## Table of density of states near the Fermi level, longitudinal speed of sound, Poisson's ratio and Debye temperature for crystals with the zinc-blende structure

The table lists the density of states near the Fermi level, longitudinal speed of sound, Poisson's ratio and Debye temperature of 6 crystals with the zinc-blende structure, calculated with PBE in VASP.

| crystal | DOS within 0.2 eV of the Fermi level (states/eV per atom) | longitudinal speed of sound (km/s) | Poisson's ratio | elastic Debye temperature (K) |
|---|---|---|---|---|
| GeSn | 0.06 | 3.976 | 0.2395 | 247.2 |
| GaBi | 0.13 | 2.998 | 0.2696 | 172.9 |
| TaC | 0.36 | 5.417 | 0.3396 | 369.3 |
| NbC | 0.50 | 6.948 | 0.3511 | 460.7 |
| WC | 0.52 | 4.915 | 0.4466 | 220.1 |
| TiAs | 1.07 | 4.343 | 0.4691 | 123.6 |

Of all entries, TiAs has the highest Poisson's ratio, at 0.4691. GeSn has the lowest, at 0.2395. There is no exception here. The sequence by Poisson's ratio is the same as the sequence by density of states near the Fermi level.